**Outward shift of the neighbours and defect formation energy in oxygen vacancies**

Below are outward shift of the neighbours and defect formation energy for 16 oxygen vacancies. All values come from MACE-MPA-0 calculations run in MACE.

| crystal | crystal structure | defect | mean outward shift of neighbours (Å) | defect formation energy (eV) |
|---|---|---|---|---|
| AlGaO3 | Cm | O vacancy (next to 1 Al and 3 Ga), cell of 29 atoms | -0.03 | 5.5 |
| Na4SnO4 | P-1 | O vacancy (site 3 of 4), cell of 35 atoms | -0.23 | 3.3 |
| Ba2ZrNbO6 | P4/mmm | O vacancy (next to 1 Nb and 1 Zr), cell of 29 atoms | -0.03 | 6.3 |
| AlGa3GeO8 | Cm | O vacancy (site 4 of 8), cell of 25 atoms | -0.12 | 4.5 |
| HfTi2GeO8 | Pmmm | O vacancy (next to 2 Ge and 1 Ti), cell of 35 atoms | 0.26 | 3.3 |
| Ba2LaCu3O7 | Pmmm | O vacancy (site 2 of 4), cell of 25 atoms | 0.09 | 1.2 |
| Si3GeO8 | C2/m | O vacancy (site 3 of 3), cell of 35 atoms | -0.11 | 5.8 |
| Ba3Zr2O7 | I4/mmm | O vacancy (site 3 of 3), cell of 23 atoms | 0.11 | 6.0 |
| LaYO3 | P3m1 | O vacancy (12-fold site), cell of 29 atoms | -0.01 | 5.9 |
| Ga3InO6 | Cm | O vacancy (site 3 of 6), cell of 29 atoms | -0.01 | 4.6 |
| MgZn2O3 | C2/m | O vacancy (site 2 of 4), cell of 23 atoms | -0.06 | 5.2 |
| MgAlGaO4 | Imma | O vacancy (next to 2 Al, 1 Ga and 1 Mg), cell of 27 atoms | -0.05 | 6.6 |
| IrO2 | Cmmm | O vacancy (site 1 of 2), +1% biaxial strain in the (110) plane, cell of 23 atoms | -0.11 | 3.9 |
| YScTa2O8 | P2 | O vacancy (next to 2 Ta and 1 Y), cell of 23 atoms | 0.01 | 6.3 |
| SnSiO4 | Cmmm | O vacancy (next to 1 Si and 2 Sn), +1.5% biaxial strain in the (001) plane, cell of 23 atoms | -0.08 | 4.3 |
| ZrHf2Si4SnO16 | Immm | O vacancy (site 2 of 5), cell of 23 atoms | 0.15 | 6.1 |

The largest outward shift of the neighbours belongs to the O vacancy in HfTi2GeO8 with 0.26 Å, the smallest outward shift of the neighbours to the O vacancy in Na4SnO4 with -0.23 Å. The table shows no clear relation between defect formation energy and outward shift of the neighbours. The mean outward shift of the neighbours is 0.08 Å among the 3 crystals that contain zirconium and -0.03 Å among the others. All defects are treated as neutral. Their energies refer to exchange of atoms with the pure elements.